We calculated the elastic constant C44 and Young's modulus for 12 crystals that contain antimony, using r2SCAN in VASP, and collected the results in the table that follows.

| crystal | structure | C44 (GPa) | Young's modulus (GPa) |
|---|---|---|---|
| Sn2SbCl | P-6m2 | 13.6 | 34 |
| In4GeSb2Te | I-42m | 28.1 | 55 |
| InAlSb2 | I-42d | 35.2 | 69 |
| GaInSb2 | R3m | 23.9 | 67 |
| GaB2SbAs2 | P3m1 | 68.2 | 179 |
| GaInSbP | R3m | 29.1 | 87 |
| Ga3SbAs2 | I-4m2 | 48.4 | 101 |
| Ga3SbAsP | P3m1 | 38.6 | 105 |
| GaInSb2 | P3m1 | 21.5 | 66 |
| AlSb | zinc blende | 41.0 | 81 |
| CdSiSb2 | I-42d | 34.9 | 67 |
| YNiSb | half-Heusler | 51.0 | 151 |

If you run down the column, GaB2SbAs2 has the highest elastic constant C44 at 68.2 GPa, and Sn2SbCl has the lowest at 13.6 GPa. There is a tendency here: where the Young's modulus is higher, the elastic constant C44 is usually higher too. An exception is GaInSbP: its Young's modulus is higher than that of InAlSb2 (87 GPa against 69 GPa), yet its elastic constant C44 is lower (29.1 GPa against 35.2 GPa). Averaged over the 3 crystals that contain arsenic, the elastic constant C44 is 51.7 GPa. For the remaining ones it is 30.9 GPa.